## Outward shift of the neighbours, maximum shift of a host atom and defect formation energy of point defects in crystals that contain titanium

Using Quantum ESPRESSO with PBEsol, the outward shift of the neighbours, maximum shift of a host atom and defect formation energy were calculated for 7 point defects in crystals that contain titanium, and the results are collected in the table below.

```
crystal    crystal structure                                                               defect  mean outward shift of neighbours (Å)  max. shift of a host atom (Å)  defect formation energy (eV)
HfTi2N3                P-3m1                                  Ti-on-Hf antisite, cell of 24 atoms                                 −0.03                          0.040                          −0.1
TiBeNi2               P4/mmm                                  Be-on-Ni antisite, cell of 32 atoms                                  0.03                          0.060                           0.7
BaTiO3                  P4mm  Ba vacancy, −1% biaxial strain in the (001) plane, cell of 29 atoms                                  0.04                          0.080                           9.0
Ti3WC4                  R-3m                           C vacancy (next to 6 Ti), cell of 31 atoms                                  0.07                          0.088                           0.9
HfTiN2                  Pmmn                                         Ti vacancy, cell of 31 atoms                                  0.06                          0.105                           3.3
TiTaC2                P4/mmm                  C vacancy (next to 2 Ta and 4 Ti), cell of 31 atoms                                  0.11                          0.110                           0.7
ZrHfTi2N4               Pmmm                  N vacancy (next to 2 Hf and 4 Ti), cell of 31 atoms                                  0.11                          0.130                           3.0
```

Looking at the maximum shift of a host atom, the two ends of the range are the N vacancy in ZrHfTi2N4 with 0.130 Å and the Ti-on-Hf antisite in HfTi2N3 with 0.040 Å. The outward shift of the neighbours and the maximum shift of a host atom seem to follow each other: in most cases, a crystal with a larger outward shift of the neighbours also has a larger maximum shift of a host atom. The C vacancy in Ti3WC4 and the Ti vacancy in HfTiN2 go against this tendency. The C vacancy in Ti3WC4 has the larger outward shift of the neighbours of the two (0.07 Å against 0.06 Å), but its maximum shift of a host atom (0.088 Å) is smaller than that of the Ti vacancy in HfTiN2 (0.105 Å). All defects considered here are neutral. Their energies refer to atoms exchanged with the pure elements.